Crystals of space group R-3c that contain oxygen and their calculated band gaps

We consider 6 crystals of space group R-3c that contain oxygen. Their band gaps were calculated at the PBE level with Elk and are listed in the table. The mean atomic mass is given for reference and follows from the formula, not from the calculations.

| crystal | mean atomic mass (u) | band gap (eV) |
|---|---|---|
| YAlO3 | 32.78 | 5.068 |
| Y2O3 | 45.16 | 4.528 |
| LaAlO3 | 42.78 | 4.042 |
| LaGaO3 | 51.33 | 3.328 |
| GaBiO3 | 65.34 | 2.450 |
| TaAgO3 | 67.36 | 1.927 |

Among these crystals, YAlO3 has the largest band gap, 5.068 eV, and TaAgO3 the smallest, 1.927 eV. In general, the band gap is smaller where the mean atomic mass is higher, with some exceptions. Y2O3 runs against this trend. Its mean atomic mass is higher than that of LaAlO3 (45.16 u against 42.78 u), yet its band gap is larger (4.528 eV against 4.042 eV).